Below are mean nearest-neighbour distance, ionisation energy, band gap and electron affinity of 14 films with (010) faces. We calculated them with VASP 6.6.1 at the PBEsol level.

```
crystal          crystal structure    film  mean nearest-neighbour distance (Å)  ionisation energy (eV)  band gap (eV)  electron affinity (eV)
GaIn3As2P2(010)                 Cm   6.2 Å                                2.472                     5.1            0.4                    4.69
CdSb(010)                     Pbca   8.3 Å                                2.782                     4.5            0.6                    3.91
Cu2BrCl(010)                Pmc2_1  19.8 Å                                2.310                     5.1            0.8                    4.26
AlGa2As2P(010)                Imm2   7.9 Å                                2.390                     5.2            1.0                    4.22
HfGeO4(010)                   Cmmm  13.3 Å                                1.923                     7.4            1.4                    6.02
In3SbAsP(010)                   Cm   4.4 Å                                2.566                     5.1            1.4                    3.64
MgSiP2(010)                 Pna2_1  12.1 Å                                2.285                     5.6            1.6                    3.99
MgZnO2(010)                 Pmc2_1  11.2 Å                                1.931                     5.2            1.7                    3.49
Al2In2As3P(010)                 Cm   4.1 Å                                2.414                     5.5            1.7                    3.73
ScAlGaN3(010)                 Imm2   6.5 Å                                2.072                     4.5            1.9                    2.68
Si2CSO(010)                     Cc   9.3 Å                                1.767                     6.2            2.0                    4.23
Na2LiN3O6(010)                Imm2  15.4 Å                                1.531                     5.1            2.1                    2.95
Mg2Zn2Te3S(010)                 Cm   4.3 Å                                2.441                     5.8            2.7                    3.08
Na2CdCl4(010)                 Pbam   5.9 Å                                2.602                     7.0            4.0                    3.04
```

Of all entries, Na2CdCl4(010) has the largest band gap, 4.0 eV. GaIn3As2P2(010) has the smallest one, 0.4 eV. In this table, the band gap tends to drop as the electron affinity rises. Compare Si2CSO(010) (electron affinity 4.23 eV, band gap 2.0 eV) with In3SbAsP(010) (electron affinity 3.64 eV, band gap 1.4 eV). Here the crystal with the larger electron affinity has the larger band gap.